Here are 19 crystals that contain zirconium, each with its bulk modulus, mean nearest-neighbour distance and Young's modulus as calculated with SevenNet-l3i5 in SevenNet.

| crystal | bulk modulus (GPa) | mean nearest-neighbour distance (Å) | Young's modulus (GPa) |
|---|---|---|---|
| ZrGe2S2O4 (P1) | 35.19 | 1.890 | 53.27 |
| NaYZr2O6 (Pmm2) | 83.70 | 2.086 | 41.87 |
| ZrAl3 (Cu3Au type) | 101.96 | 2.904 | 74.81 |
| ZrTiSi3Ge (C2) | 112.51 | 2.633 | 158.75 |
| ZrSnPb2O6 (R3m) | 114.32 | 2.149 | 128.46 |
| ZrSi (rock salt) | 132.14 | 2.709 | 108.28 |
| ZrZnO3 (R3c) | 145.19 | 2.027 | 154.46 |
| Ba2SrZr3O9 (P-3m1) | 150.27 | 2.289 | 215.37 |
| Sr2ZrTiO6 (P4/mmm) | 160.18 | 2.161 | 229.29 |
| ZrHf3N2 (Cc) | 175.96 | 2.240 | 154.60 |
| Zr2TaSi9C12 (P31m) | 187.36 | 1.931 | 202.89 |
| ZrTa2Si9C12 (P31m) | 192.03 | 1.930 | 231.99 |
| ZrWO4 (Pc) | 205.91 | 2.087 | 181.06 |
| ZrPt3 (Cu3Au type) | 221.34 | 2.867 | 180.46 |
| Zr3Hf2NbC3N3 (P31m) | 254.76 | 2.282 | 330.75 |
| Zr2Hf3N5 (Immm) | 255.77 | 2.265 | 314.02 |
| Zr2MoN3 (P-3m1) | 278.85 | 2.248 | 191.92 |
| ZrNb3C2N2 (P-3m1) | 286.10 | 2.247 | 367.60 |
| ZrW3C4 (R-3m) | 305.30 | 2.207 | 172.03 |

In this set, the bulk modulus and the mean nearest-neighbour distance seem to vary independently of each other.